# Table: maximum shift of a host atom and maximum atomic spin moment of point defects in crystals that contain iron

For 8 point defects in crystals that contain iron, the table lists maximum shift of a host atom and maximum atomic spin moment. These are calculated values, obtained with PBE in VASP 6.6.1.

```
crystal    crystal structure                                             defect  max. shift of a host atom (Å)  max. spin moment of an atom (μB)
MnFePd6                Fm-3m                       Fe vacancy, cell of 31 atoms                           0.01                              3.93
Fe3Co2Ni                Cmmm                Fe-on-Co antisite, cell of 24 atoms                           0.01                              2.74
FeNiN                 P4/mmm                Fe-on-Ni antisite, cell of 24 atoms                           0.03                              2.19
FeNi6Pt               P4/mmm                Ni-on-Pt antisite, cell of 32 atoms                           0.05                              2.91
Lu2Al3Fe                R-3m                       Fe vacancy, cell of 23 atoms                           0.06                              1.82
AlFe2BiO6                 R3  Al-on-Fe antisite (site 1 of 2), cell of 40 atoms                           0.18                              3.78
ScFe2BiO6                 R3                Bi-on-Sc antisite, cell of 40 atoms                           0.28                              3.71
CsFeSe2                 Immm         Se vacancy (2-fold site), cell of 31 atoms                           0.45                              3.04
```

The maximum atomic spin moment does not follow the maximum shift of a host atom in any clear way in this set. Averaged over the 3 crystals that contain nickel, the maximum shift of a host atom is 0.03 Å. For the others it is 0.20 Å.